## Calculated Poisson's ratio, maximum zone-centre phonon frequency without LO shift, elastic constant C44 and minimum optical phonon frequency, crystals of two elements

7 crystals of two elements, each with its Poisson's ratio, maximum zone-centre phonon frequency without LO shift, elastic constant C44 and minimum optical phonon frequency. The numbers come from my EAM calculations in LAMMPS 22 Jul 2025.

```
crystal             Poisson's ratio  max. phonon at Γ, no LO shift (cm⁻¹)  C44 (GPa)  min. optical phonon at Γ (cm⁻¹)
Co3Cu5 (P-6m2)                0.435                                 289.8       15.9                            -79.7
Co3Pd (Cu3Au type)            0.349                                 276.6       90.8                            163.4
Al5Ni2 (R-3m)                 0.314                                 349.7       51.7                             66.6
CoAg3 (P-6m2)                 0.346                                 228.3       34.0                             56.8
Ta3Pt (Pm-3n)                 0.368                                 213.5       33.5                             68.8
AgMo3 (Pm-3n)                 0.302                                 323.0       97.2                            128.0
W4Mo3 (I4/mmm)                0.293                                 242.3      136.3                             81.3
```

- W4Mo3 has the highest elastic constant C44 in the table, 136.3 GPa. Co3Cu5 has the lowest, 15.9 GPa.
- Where the elastic constant C44 is higher, the Poisson's ratio is mostly lower.
- One exception: Co3Pd has a higher elastic constant C44 than Al5Ni2, 90.8 GPa against 51.7 GPa, but its Poisson's ratio is higher, 0.349 against 0.314.

Negative values in the table stand for imaginary frequencies. Where one appears, I take the structure to be unstable in this form.